For 14 elemental crystals, density and volume per atom were computed. The method was OFR2, and the program was VASP 6.6.1. The table shows the results.

```
crystal  structure  density (g/cm³)  volume per atom (Å³)
Ir             hcp             22.5                  14.2
Pt             hcp             21.3                  15.2
Au             bcc             19.0                  17.2
Ta           Fd-3m             16.4                  18.3
Rh             fcc             12.6                  13.6
Ag             bcc             10.6                  16.9
Mo             bcc             10.3                  15.5
Ni             fcc              9.4                  10.4
Nb             bcc              8.7                  17.7
Nb           Fd-3m              8.4                  18.4
In             bcc              7.3                  26.0
Sn        I4_1/amd              7.3                  26.9
Ge         diamond              5.3                  22.6
Ba             bcc              3.7                  61.7
```

- Sorted by density, the crystals show a mostly falling volume per atom. A crystal with a higher density usually has a smaller volume per atom.
- Compare Au and Ni. For Au, the density is 19.0 g/cm³, for Ni it is 9.4 g/cm³. So the density of Au is higher. But the volume per atom of Au, 17.2 Å³, is larger than that of Ni, 10.4 Å³.
- Mean atomic mass: 197.0 u for Au, 58.7 u for Ni. This difference outweighs the larger volume per atom of Au. So Au is denser. Density is mean atomic mass over volume per atom.
- Ba has the largest volume per atom in the table, 61.7 Å³. The smallest volume per atom belongs to Ni, with 10.4 Å³.